**Change in volume per atom, substitution energy and distance to the site's neighbours across point defects in crystals that contain germanium**

Here we have 7 point defects in crystals that contain germanium. For each one, the change in volume per atom, substitution energy and distance to the site's neighbours were calculated with LDA in CP2K 2026.2.

| crystal | crystal structure | defect | change in volume (%) | substitution energy (eV) | mean distance to neighbours (Å) |
|---|---|---|---|---|---|
| SiGe3 | P-6m2 | As-doped, cell of 32 atoms | 0.4 | 0.37 | 2.45 |
| GeSb2Te2Se2 | R3m | Ga-doped, cell of 28 atoms | −0.5 | −0.16 | 2.88 |
| Ge4Sb2Te7 | R-3m | Bi-doped, cell of 52 atoms | −0.6 | 0.80 | 2.92 |
| Ge7Sn | Cm | As-doped, cell of 32 atoms | −0.8 | 0.14 | 2.49 |
| Ge | P6_3/mmc | H-doped, cell of 48 atoms | −1.7 | 1.76 | 2.34 |
| SiGe | I-4m2 | B-doped, cell of 30 atoms | −2.9 | 0.84 | 2.07 |
| Si5Ge2 | Imm2 | C-doped, cell of 28 atoms | −4.8 | 1.32 | 1.98 |

Put the distance to the site's neighbours next to the change in volume per atom. Where the distance to the site's neighbours is larger, the change in volume per atom is mostly larger as well. Bi-doped Ge4Sb2Te7 and As-doped SiGe3 break the pattern. The distance to the site's neighbours of Bi-doped Ge4Sb2Te7 is larger: 2.92 Å against 2.45 Å. But its change in volume per atom is smaller: −0.6 % against 0.4 %. Take the 3 crystals that contain silicon as one group. Their distance to the site's neighbours averages 2.17 Å. Everything else averages 2.66 Å. The defects here are neutral. Their energies are for atoms exchanged with the pure elements.